Minimum optical phonon frequency, elastic constant C44 and band gap of crystals of three elements

Here we look at 12 crystals of three elements. Their minimum optical phonon frequency, elastic constant C44 and band gap were calculated in SIESTA with PBE+D3, and the table below shows the results.

```
crystal           min. optical phonon at Γ (cm⁻¹)  C44 (GPa)  band gap (eV)
Ca2AsCl (P3m1)                               89.2          1          1.961
MgHgI4 (P-4m2)                               16.5          6          1.959
CsAgF2 (P4/mmm)                            -132.5          7          1.619
Na6CdBr8 (Fm-3m)                             53.6          8          3.451
Mg2PCl (R3m)                                 76.3         11          0.284
CsNaF2 (P4/mmm)                            -140.8         11          3.988
LiAuO (I4/mmm)                               45.0         11          0.948
CdHgS2 (P-4m2)                               30.4         21          0.404
Li4PH (I4_1/a)                               97.5         25          1.036
Al5As3P2 (R3m)                               55.2         38          1.405
MgSnN2 (R3m)                                106.7         39          0.000
Al2PN (R3m)                                 151.7         55          0.000
```

- If you plot the band gap against the elastic constant C44, most points follow a falling trend, so a higher elastic constant C44 usually means a smaller band gap.
- Not every pair follows the trend. Compare Al5As3P2 and Mg2PCl: the elastic constant C44 is 38 GPa for Al5As3P2 and 11 GPa for Mg2PCl, while the band gap is 1.405 eV and 0.284 eV, so here the band gap is larger for the crystal whose elastic constant C44 is higher.
- The elastic constant C44 is highest for Al2PN, at 55 GPa, and lowest for Ca2AsCl, at 1 GPa.
- A mean elastic constant C44 of 32 GPa is found for the 4 crystals that contain phosphorus, against 13 GPa for all the others.

A negative number in this table of phonon frequencies does not describe a real vibration with a minus sign but an imaginary frequency, and its presence means the structure would not stay in this form.